The defect formation energy and maximum atomic spin moment of point defects in crystals that contain aluminium, as calculated

Below are the defect formation energy and maximum atomic spin moment of 14 point defects in crystals that contain aluminium, all calculated with PBEsol in Quantum ESPRESSO.

| crystal | crystal structure | defect | defect formation energy (eV) | max. spin moment of an atom (μB) |
|---|---|---|---|---|
| Al4GaInN6 | Cm | Al vacancy (site 2 of 4), cell of 35 atoms | 9.26 | 0.453 |
| AlFe3H | Pm-3m | Al-on-Fe antisite, cell of 40 atoms | 0.34 | 1.826 |
| CsAlMo2O8 | P-3m1 | Mo vacancy, cell of 35 atoms | 16.73 | 1.569 |
| ScAl2In3N6 | Cm | N interstitial, cell of 37 atoms | 2.57 | 0.262 |
| ScAlTeC | R3m | Sc vacancy, cell of 27 atoms | 5.99 | 0.315 |
| LiAlO2 | R-3m | Al vacancy, cell of 27 atoms | 11.78 | 0.347 |
| AlF3 | Cmcm | Al vacancy (site 2 of 2), cell of 23 atoms | 3.62 | 0.455 |
| Al3InO6 | R3 | Al vacancy (site 2 of 3), cell of 39 atoms | 11.97 | 0.302 |
| AlInCuO4 | R3m | O vacancy (next to 1 Cu and 3 In), cell of 27 atoms | 3.44 | 0.683 |
| Al4Co3Ir | P4/mmm | Co-on-Ir antisite, cell of 32 atoms | 0.70 | 0.004 |
| Mg3Al2O6 | R3m | Mg vacancy (site 2 of 3), cell of 43 atoms | 8.48 | 0.456 |
| GaAlP2 | P3m1 | Al vacancy, cell of 35 atoms | 4.87 | 0.190 |
| AlGa3In4N8 | P-4 | Ga vacancy (site 2 of 2), cell of 31 atoms | 7.10 | 0.198 |
| ScAl3In2N6 | P3m1 | Sc interstitial, cell of 37 atoms | 2.78 | 0.112 |

The maximum atomic spin moment and the defect formation energy don't seem to be related in any clear way here. The Al-on-Fe antisite in AlFe3H has the largest maximum atomic spin moment in the table, at 1.826 μB, and the Co-on-Ir antisite in Al4Co3Ir the smallest, at 0.004 μB. For the defects, I assumed neutral charge, with energies given for exchange of atoms with the pure elements.